Calculated with LDA in SIESTA: band gaps for 6 crystals of space group I-42m that contain sulfur. Relaxation of the structures was done earlier, with PBEsol. The mean atomic mass is fixed by the formula and is not a result of the runs.

```
crystal        mean atomic mass (u)  band gap (eV)
MnCu2SnS4                        54            0.0
SrCaPb2S6                        73            0.0
Cu10Hg2Sb4S13                    67            0.2
Zr3HfS8                          59            0.7
LiGa2CuS4                        42            1.2
LiGa2AgS4                        48            1.4
```

A higher mean atomic mass generally goes with a smaller band gap here, though not in every case. One exception: the mean atomic mass of Cu10Hg2Sb4S13 is higher than that of MnCu2SnS4, 67 u against 54 u, yet its band gap, 0.2 eV, is larger than 0.0 eV.